### Point defects in crystals that contain gallium and their maximum atomic spin moment and gap between filled and empty levels

The table lists the maximum atomic spin moment and gap between filled and empty levels of 7 point defects in crystals that contain gallium. All values were calculated with HSE06+D3(BJ) in VASP 6.6.1. Structure relaxation was done separately, with PBEsol.

```
crystal,crystal structure,defect,max. spin moment of an atom (μB),gap between filled and empty levels (eV)
AlGaInP3,P3m1,"Si-doped, cell of 36 atoms",0.074,0.000
GaIn3N4,P3m1,"N vacancy (site 3 of 4), cell of 31 atoms",0.095,0.000
Ga2SeS,–,"Ga vacancy (next to 1 Ga and 3 S), sheet, cell of 35 atoms",0.123,0.355
Ga2In2TeSe3,–,"8.33% As, sheet",0.151,0.315
GaSe,–,"Sn-doped, sheet, cell of 36 atoms",0.161,0.365
GaAlAs2,R3m,"As interstitial, cell of 29 atoms",0.172,0.655
Al3GaO6,R3,"Pb-doped, cell of 40 atoms",0.310,1.219
```

Of all crystals in the table, Pb-doped Al3GaO6 has the largest maximum atomic spin moment, at 0.310 μB. The smallest maximum atomic spin moment belongs to Si-doped AlGaInP3, at 0.074 μB. Crystals with a larger gap between filled and empty levels mostly have a larger maximum atomic spin moment as well. This is a tendency, not a strict rule. Compare the Ga vacancy in Ga2SeS with Ga2In2TeSe3 with 8.33% As. The gap between filled and empty levels of the Ga vacancy in Ga2SeS is larger, 0.355 eV against 0.315 eV. But the maximum atomic spin moment of the Ga vacancy in Ga2SeS is smaller, 0.123 μB against 0.151 μB.